For 8 films that contain lithium, the mean nearest-neighbour distance and surface energy were calculated with SevenNet-0+D3(BJ) using SevenNet and are given below.

```
crystal        crystal structure    film  mean nearest-neighbour distance (Å)  surface energy (J/m²)
LiCl(110)              rock salt  20.0 Å                                2.470                    0.6
CsLiTeO4(100)                I-4   9.1 Å                                2.016                    0.4
LiBiO3(11-20)               R-3c  10.9 Å                                1.959                    1.2
LiInF4(010)                 Pbcn   5.9 Å                                1.938                    0.5
LiNbO3(10-11)                R-3  13.0 Å                                1.911                    1.0
LiAlO2(11-20)               R-3m   8.4 Å                                1.885                    2.4
LiTaO3(11-20)                R3c   5.1 Å                                1.881                    1.3
LiGeBO4(100)                 I-4   9.0 Å                                1.578                    1.6
```

With 2.470 Å, the mean nearest-neighbour distance of LiCl(110) is the largest in the table. That of LiGeBO4(100), 1.578 Å, is the smallest. Crystals with a larger mean nearest-neighbour distance tend to have a lower surface energy. One departure is seen for LiCl(110), whose mean nearest-neighbour distance of 2.470 Å is larger than the 2.016 Å of CsLiTeO4(100), while its surface energy of 0.6 J/m² is higher than the 0.4 J/m² of CsLiTeO4(100). LiAlO2(11-20) and LiTaO3(11-20) have nearly the same mean nearest-neighbour distance (1.885 Å and 1.881 Å), but clearly different values of surface energy (2.4 J/m² and 1.3 J/m²).